# Crystals of space group C2/m that contain fluorine: band gaps on the k-point mesh

For this comparison I took 14 crystals of space group C2/m that contain fluorine and calculated their band gaps on the k-point mesh with r2SCAN, using VASP. The structures themselves come from an earlier relaxation with PBE+U. Zero stands for any gap under 0.1 eV. No calculation lies behind the mean atomic mass. The formula fixes it.

```
crystal	mean atomic mass (u)	gap on the k-point mesh (eV)
Ba2Ca2MnF10	40.0	3.9
Sr2Mn3F10	35.3	3.0
Na2Fe2O3F2	27.1	2.2
Hf2NiAgF11	48.8	2.0
Rb2LiFe3F12	31.9	1.8
Ti2MnAgF11	31.2	1.7
LiTi2CoF11	24.7	1.4
Rb2LiCo3F12	32.4	1.2
Ba2Mg2FeF10	37.9	1.1
Hf2MnTl2F14	57.2	0.1
Zr2MnAu2F14	47.2	0.0
Li6V2CrF18	19.9	0.0
Cr4Sn2O9F2	36.9	0.0
Cr4Pb2O9F2	47.3	0.0
```

Averaging the band gap on the k-point mesh gives 0.0 eV for the 3 crystals that contain chromium and 1.7 eV for all the others. The band gap on the k-point mesh tells me little about the mean atomic mass here. The two do not seem to be related in any clear way.